### Results for crystals of space group P4/nmm that contain germanium: lattice parameter a, formation energy and density of states near the Fermi level

The table lists lattice parameter a, formation energy and density of states near the Fermi level for 7 crystals of space group P4/nmm that contain germanium, calculated with HSE06 in the unnamed code.

\begin{tabular}{lrrr}
\hline
crystal & a (Å) & formation energy (eV/atom) & DOS within 0.2 eV of the Fermi level (states/eV per atom) \\
\hline
NiRuGe & 3.56 & -0.27 & 0.2 \\
ZrCoGe2 & 3.78 & -0.46 & 0.3 \\
ZrPtGe2 & 3.88 & -0.73 & 0.4 \\
ZrNiGe2 & 3.83 & -0.62 & 0.4 \\
TaVGe & 3.58 & -0.53 & 0.4 \\
TaWGe & 3.75 & -0.08 & 0.5 \\
NiIrGe & 3.56 & -0.21 & 0.6 \\
\hline
\end{tabular}

A larger lattice parameter a is mostly accompanied by a lower formation energy. The tendency does not hold for TaWGe compared with NiRuGe. Although the lattice parameter a of TaWGe is larger (3.75 Å against 3.56 Å), its formation energy, -0.08 eV/atom, is higher than the -0.27 eV/atom of NiRuGe. Splitting the table into the 3 crystals that contain zirconium and the remainder gives mean lattice parameters a of 3.83 Å and 3.61 Å, respectively.